### Band gaps for a set of crystals that contain fluorine

The table below lists the band gaps of 17 crystals that contain fluorine, calculated with HSEsol in VASP. Structural relaxation was done separately with r2SCAN, and the relaxed structures were used as input. No calculation is needed for the mean atomic mass, which is fixed by the formula of each crystal.

\begin{tabular}{lrrr}
\hline
crystal & structure & mean atomic mass (u) & band gap (eV) \\
\hline
NaF & rock salt & 21.0 & 8.57 \\
RbCaF3 & cubic perovskite & 36.5 & 8.55 \\
Na3AlF6 & Fm-3m & 21.0 & 8.30 \\
Na3GaF6 & Fm-3m & 25.3 & 7.79 \\
RbSbF6 & R-3 & 40.2 & 7.58 \\
Na3InF6 & Fm-3m & 29.8 & 6.92 \\
Rb2KAsF6 & Fm-3m & 39.9 & 5.86 \\
TiTl2F6 & P-3m1 & 63.4 & 5.08 \\
KCdF3 & cubic perovskite & 41.7 & 4.94 \\
Cs2PtF6 & Fm-3m & 63.9 & 4.94 \\
Ca2OF2 & Cmmm & 26.8 & 4.40 \\
Cs2PtClF5 & I4mm & 65.7 & 4.21 \\
Cs2PtCl3F3 & Fmm2 & 69.4 & 3.51 \\
Cs2PtCl5F & I4mm & 73.0 & 3.43 \\
AlCuNF & P3m1 & 30.9 & 2.24 \\
CaCdBiF & P4/nmm & 95.1 & 0.60 \\
CaFeSbF & P4/nmm & 59.2 & 0.00 \\
\hline
\end{tabular}

A larger band gap mostly goes together with a lower mean atomic mass in this table. An exception is found for TiTl2F6 and AlCuNF: TiTl2F6 has the larger band gap of the two (5.08 eV against 2.24 eV), yet its mean atomic mass is higher (63.4 u against 30.9 u).

Likewise, for RbSbF6 and Ca2OF2 the band gap is larger for RbSbF6 (7.58 eV against 4.40 eV), while the mean atomic mass of RbSbF6 is higher (40.2 u against 26.8 u). Of all entries, NaF has the largest band gap, at 8.57 eV, while CaFeSbF has the smallest band gap, at 0.00 eV.